### The volume per atom, lattice parameter c, density and Fermi velocity of crystals of space group P4/mmm

For 6 crystals of space group P4/mmm, the volume per atom, lattice parameter c, density and Fermi velocity were calculated with vdW-DF-cx using Quantum ESPRESSO 7.5, and the results are given in the following table.

| crystal | volume per atom (Å³) | c (Å) | density (g/cm³) | mean Fermi velocity (×10⁵ m/s) |
|---|---|---|---|---|
| TiAl | 15.8 | 4.040 | 3.9 | 3.7 |
| HfAl | 18.3 | 4.125 | 9.3 | 5.2 |
| ZrAl | 18.9 | 4.135 | 5.2 | 4.9 |
| TaAl | 16.4 | 4.172 | 10.5 | 5.7 |
| MgAl | 19.1 | 4.277 | 2.2 | 11.7 |
| ZrTiN2 | 10.8 | 4.408 | 6.4 | 7.4 |

- A larger lattice parameter c was usually found in the crystals whose Fermi velocity was higher.
- This tendency did not hold for HfAl and ZrAl. Although HfAl had the higher Fermi velocity (5.2 ×10⁵ m/s against 4.9 ×10⁵ m/s), its lattice parameter c of 4.125 Å was smaller than the 4.135 Å of ZrAl.
- Each step down the group in the series TiAl 3.7 ×10⁵ m/s, ZrAl 4.9 ×10⁵ m/s, HfAl 5.2 ×10⁵ m/s brought an increase in the Fermi velocity.
- The highest Fermi velocity in the table was that of MgAl (11.7 ×10⁵ m/s), and the lowest was that of TiAl (3.7 ×10⁵ m/s).